# Table of band gaps for crystals that contain arsenic

The table below lists band gaps for 7 crystals that contain arsenic, calculated with r2SCAN+D3(BJ) in VASP 6.6.1. All structures had first been relaxed using r2SCAN. The mean atomic mass needs no calculation, since it follows from the formula of each crystal.

| crystal | structure | band gap (eV) | mean atomic mass (u) |
|---|---|---|---|
| Ga2InSb2As | Cm | 0.0 | 95 |
| MgSn2As2 | R-3m | 0.0 | 82 |
| Ga5Sb3As2 | R3m | 0.0 | 86 |
| Ga2InAs2P | P3m1 | 0.5 | 73 |
| B2SbAs | Pm | 0.9 | 55 |
| NaAsNF | R3m | 1.7 | 33 |
| ZnAg2HgAs2S6 | P1 | 1.8 | 69 |

The 3 crystals that contain gallium have a mean band gap of 0.2 eV, the others one of 1.1 eV. Broadly, a higher mean atomic mass comes with a smaller band gap in this table, although the pattern is not strict. For ZnAg2HgAs2S6 and B2SbAs the order is different: ZnAg2HgAs2S6 has the higher mean atomic mass (69 u versus 55 u), while its band gap (1.8 eV) is larger than that of B2SbAs (0.9 eV). Some of these crystals exist only on paper, and calculations of this kind cannot show whether all of them can be made.